This table collects calculated band gaps for 14 crystals that contain sulfur. The calculations were carried out in GPAW with HSE06@PBE. The geometries come from an earlier relaxation with PBEsol. It should be said that the mean atomic mass is taken from the formula and is not an output of the calculations.

| crystal | structure | band gap (eV) | mean atomic mass (u) |
|---|---|---|---|
| GePb2Te2S | P3m1 | 0.713 | 129.05 |
| Na2Ag2TeS | P4mm | 0.972 | 70.23 |
| AlAuS3 | Cc | 0.977 | 64.03 |
| Zn2HgSe2S | I-4m2 | 1.380 | 86.89 |
| AgBi2S3Br | P2_1/m | 1.408 | 100.27 |
| Au6SbAsS6 | R3 | 1.716 | 112.20 |
| Mg4Pb4SeS7 | Cm | 1.875 | 76.84 |
| NaS | P6_3/mmc | 2.352 | 27.52 |
| Ba2LaAg5S6 | C2/m | 2.360 | 81.81 |
| Ba3Nb4Pb3S16 | C2/m | 2.434 | 73.78 |
| NaLiZnS2 | I-4m2 | 3.132 | 31.89 |
| Na2In2GeS6 | Cc | 3.361 | 49.15 |
| K2Li2SeS | Imma | 3.875 | 33.85 |
| BeS | wurtzite | 4.601 | 20.54 |

Looking at the band gap, the two ends of the range are BeS at 4.601 eV and GePb2Te2S at 0.713 eV. Broadly speaking, the band gap falls as the mean atomic mass rises, though there are some exceptions. Au6SbAsS6 goes against this. Its mean atomic mass is higher than that of Na2Ag2TeS (112.20 u against 70.23 u), yet its band gap is larger (1.716 eV against 0.972 eV).